Calculated Poisson's ratio, Young's modulus and density of crystals that contain gold

Listed below are the Poisson's ratio, Young's modulus and density of 14 crystals that contain gold, as obtained from calculations at the PET-MAD-S 1.6 level with UPET 0.3.1.

```
crystal,structure,Poisson's ratio,Young's modulus (GPa),density (g/cm³)
AlAuS3,Cc,0.224,67.6,5.20
Mg4CuAu3Sn4,P-43m,0.286,90.1,7.85
Li2AuSn,F-43m,0.292,77.4,8.05
Li3AuI4,I4/mmm,0.298,31.7,5.48
Mg2AgAu,P4/mmm,0.326,81.3,8.32
Mg2AgAu,Heusler,0.333,78.8,8.34
AgAuSn2,P-3m1,0.350,57.8,9.70
Rb2KAu3Sb2,R-3m,0.369,17.1,6.63
InCu2Au,P4/mmm,0.372,86.1,11.86
Cu3AuPd2Sn6,R3,0.372,67.3,9.11
CuAu3Bi4,P2/m,0.389,52.3,12.53
InCuAu,Imma,0.389,58.2,11.91
Ga2Au,antifluorite,0.400,52.9,9.88
AuPt3,Cu3Au type,0.400,118.6,20.50
```

Of all entries, AuPt3 has the highest density and AlAuS3 the lowest density, at 20.50 g/cm³ and 5.20 g/cm³ respectively. In the majority of cases, the crystals of higher density are also those of higher Poisson's ratio. An exception is Mg2AgAu (P4/mmm). Its density (8.32 g/cm³) is higher than that of Rb2KAu3Sb2 (6.63 g/cm³), yet its Poisson's ratio, 0.326, is lower than the 0.369 of Rb2KAu3Sb2. The tendency is also not borne out by Mg4CuAu3Sn4 and Li3AuI4. In this case the crystal with the higher density, Mg4CuAu3Sn4 at 7.85 g/cm³ versus 5.48 g/cm³, has the lower Poisson's ratio, 0.286 against 0.298.